**Densities of states near the Fermi level of crystals that contain silicon**

This page collects 7 crystals that contain silicon together with their densities of states near the Fermi level, which we calculated with GAM using VASP. These calculations start from structures that had already been relaxed with r2SCAN. The mean atomic mass is not a result of the calculations but follows directly from the chemical formula.

```
crystal           mean atomic mass (u)  DOS within 0.2 eV of the Fermi level (states/eV per atom)
Hf3Si2 (P4/mbm)                    118                                                        0.7
PtSi (Pnma)                        112                                                        0.2
BaPtSi3 (I4mm)                      83                                                        0.3
Ti3W3Si4 (Amm2)                     81                                                        0.6
Ti3Ta3Si4 (Amm2)                    80                                                        0.3
Ti3Mo3Si4 (Amm2)                    54                                                        0.7
Ti3Nb3Si4 (Amm2)                    53                                                        0.4
```

Ti3W3Si4 and Ti3Ta3Si4 have nearly the same mean atomic mass, 81 u and 80 u, yet their density of states near the Fermi level differs clearly, at 0.6 states/eV per atom and 0.3 states/eV per atom. In this table the mean atomic mass and the density of states near the Fermi level show no clear relation to each other.